**Energy of the first bright exciton, refractive index at 589 nm with excitons and exciton binding energy across crystals of space group P2_1/c**

Below are energy of the first bright exciton, refractive index at 589 nm with excitons and exciton binding energy of 8 crystals of space group P2_1/c. None of the values is measured. They were computed in VASP with HSE06+BSE. These calculations start from structures relaxed with HSE06+D3. Mean atomic mass is derived from the formula. It is not an output of the calculations.

<table>
<tr><th>crystal</th><th>mean atomic mass (u)</th><th>first bright exciton (eV)</th><th>refractive index at 589 nm, with excitons</th><th>binding energy of the lowest direct exciton (eV)</th></tr>
<tr><td>GeH3F</td><td>18.9</td><td>5.401</td><td>1.668</td><td>1.97</td></tr>
<tr><td>SiH3F</td><td>10.0</td><td>5.282</td><td>1.596</td><td>2.47</td></tr>
<tr><td>H4CN2O</td><td>7.5</td><td>4.781</td><td>1.635</td><td>2.00</td></tr>
<tr><td>H4CSN2</td><td>9.5</td><td>4.663</td><td>1.796</td><td>2.43</td></tr>
<tr><td>HgH6C2</td><td>25.6</td><td>4.499</td><td>1.915</td><td>1.40</td></tr>
<tr><td>CdH6C2</td><td>15.8</td><td>4.140</td><td>1.978</td><td>1.09</td></tr>
<tr><td>H4C5</td><td>7.1</td><td>3.146</td><td>1.965</td><td>1.35</td></tr>
<tr><td>TeH4CN2</td><td>21.5</td><td>3.128</td><td>1.989</td><td>1.50</td></tr>
</table>

GeH3F has the highest energy of the first bright exciton in the table: 5.401 eV. TeH4CN2 has the lowest: 3.128 eV. Sorting by refractive index at 589 nm with excitons roughly reverses the order by energy of the first bright exciton. The crystals with a higher refractive index at 589 nm with excitons mostly show a lower energy of the first bright exciton. The trend fails for GeH3F and SiH3F. By refractive index at 589 nm with excitons, GeH3F is ahead: 1.668 against 1.596. By energy of the first bright exciton, the result is higher for GeH3F: 5.401 eV against 5.282 eV. CdH6C2 and TeH4CN2 have nearly the same refractive index at 589 nm with excitons: 1.978 and 1.989. Their energies of the first bright exciton differ clearly: 4.140 eV and 3.128 eV.